What follows is a table of 14 crystals that contain tungsten together with their density and volume per atom. The values are not measured but calculated, using PBE as implemented in the unnamed code. The column of mean atomic masses is derived from the formulae and does not depend on the calculations.

```
crystal,structure,density (g/cm³),mean atomic mass (u),volume per atom (Å³)
PtW5Te,R-3m,16.42,177.41,17.94
W3Si,Fm-3m,15.80,144.90,15.23
AlW3,I4/mmm,15.14,144.63,15.86
W2S,P6/mmm,13.24,133.25,16.71
WO,CsCl type,13.22,99.92,12.55
WGe,P4/nmm,12.54,128.24,16.98
WSe,rock salt,12.20,131.41,17.89
WTe,P6/mmm,12.14,155.72,21.30
W2MoC4,P-6m2,11.86,73.10,10.24
Cu3W2,P6/mmm,11.43,111.66,16.22
V2W,R-3m,10.62,95.24,14.89
Ti2WN3,P-3m1,9.10,53.60,9.78
WC3,Pmm2,9.06,54.97,10.07
Y2WC6,Fm-3m,4.36,48.19,18.36
```

The densities range from 4.36 g/cm³ for Y2WC6 up to 16.42 g/cm³ for PtW5Te. Comparing the mean atomic mass with the density, one finds that the two mostly rise together, a higher mean atomic mass going with a higher density in most of the table. The tendency does not hold everywhere. Compared with W2S, WTe has the higher mean atomic mass (155.72 u against 133.25 u) but a density that is lower, 12.14 g/cm³ against 13.24 g/cm³. Density is the ratio of mean atomic mass to volume per atom, and in the comparison of WTe with W2S the denominator decides the matter. Each atom of WTe occupies 21.30 Å³, against 16.71 Å³ in W2S, which more than offsets the greater mass of the atoms of WTe. Among the 3 crystals that contain carbon, the density is 8.43 g/cm³ on average, while the remaining crystals give a mean of 12.90 g/cm³.